Crystals of space group Imm2: calculated bulk modulus, shear modulus and mean nearest-neighbour distance

The table below lists the bulk modulus, shear modulus and mean nearest-neighbour distance of 9 crystals of space group Imm2, all calculated with SevenNet-0 in SevenNet 0.13.0.

| crystal | bulk modulus (GPa) | shear modulus (GPa) | mean nearest-neighbour distance (Å) |
|---|---|---|---|
| AlGaTlSb3 | 43 | 13.1 | 2.7380 |
| In3SbAsP | 43 | 14.8 | 2.6738 |
| Zn3Hg2Se5 | 49 | 15.8 | 2.5384 |
| Si4Ge3Sn3 | 57 | 18.6 | 2.4894 |
| YInN2 | 155 | 78.8 | 2.3632 |
| Al4BAs5 | 71 | 33.3 | 2.3310 |
| ZrHf2CN2 | 242 | 113.8 | 2.2784 |
| HfTaCrN3 | 272 | 31.8 | 2.1202 |
| SrCaRu2O6 | 158 | 38.5 | 2.0849 |

Sorting the crystals by mean nearest-neighbour distance reveals a general tendency for the bulk modulus to be lower where the mean nearest-neighbour distance is larger. Comparing YInN2 with Al4BAs5 shows a departure from the tendency: YInN2 has the larger mean nearest-neighbour distance (2.3632 Å versus 2.3310 Å) but the higher bulk modulus (155 GPa versus 71 GPa).